For this table I ran GPAW 26.7.0 with r2SCAN+D3(BJ) on 7 point defects in crystals that contain sulfur and took their change in volume per atom and distance to the site's neighbours from the output.

| crystal | crystal structure | defect | change in volume (%) | mean distance to neighbours (Å) |
|---|---|---|---|---|
| W4Se5S3 | Pm | 25% Ta | 1.615 | 2.50 |
| VWMo2S8 | Pmm2 | 12.5% As | 0.480 | 2.57 |
| Ga3InS4 | P3m1 | Te-doped, cell of 32 atoms | 3.041 | 2.60 |
| Ga4In2Se3S3 | Cm | 25% Si | −0.393 | 2.36 |
| Sn2Se3S | Pc | 12.5% Sb | −0.045 | 2.71 |
| HfSnS4 | P-3m1 | Nb-doped, cell of 24 atoms | −1.754 | 2.50 |
| GaInS2 | P-6m2 | 25% P | 0.951 | 2.29 |

In this table, distance to the site's neighbours does not follow change in volume per atom in any consistent direction. If I take only the 3 crystals that contain indium, the distance to the site's neighbours averages 2.42 Å. The others average 2.57 Å.